FLEUR MaX-R8.1 was used with LDA to calculate the band gaps of the 9 crystals that contain aluminium tabulated below. All structures were relaxed with r2SCAN in an earlier step, and were not relaxed again for these calculations. Please note that the mean atomic mass is fixed by the formula alone and is not one of the calculated quantities. Users should expect the LDA band gaps to be smaller, as a rule, than measured values.

```
crystal	structure	band gap (eV)	mean atomic mass (u)
AlPd3	I4/mcm	0.0	87
AlCu3	Fm-3m	0.0	54
AlPd3	Cu3Au type	0.0	87
Al3Ir2	P-3m1	0.0	93
Al7Sb2As2P3	R3m	0.2	48
AlN	rock salt	4.5	20
Al4As3P	Amm2	1.2	45
LaYAl2O6	P4/mmm	3.1	38
Sc3Al2InN6	P-1	1.3	32
```

There is a broad tendency for a larger band gap to go with a lower mean atomic mass. LaYAl2O6 and Sc3Al2InN6 go against this tendency. The band gap of LaYAl2O6 is larger (3.1 eV compared with 1.3 eV), but its mean atomic mass, at 38 u, is higher than the 32 u of Sc3Al2InN6.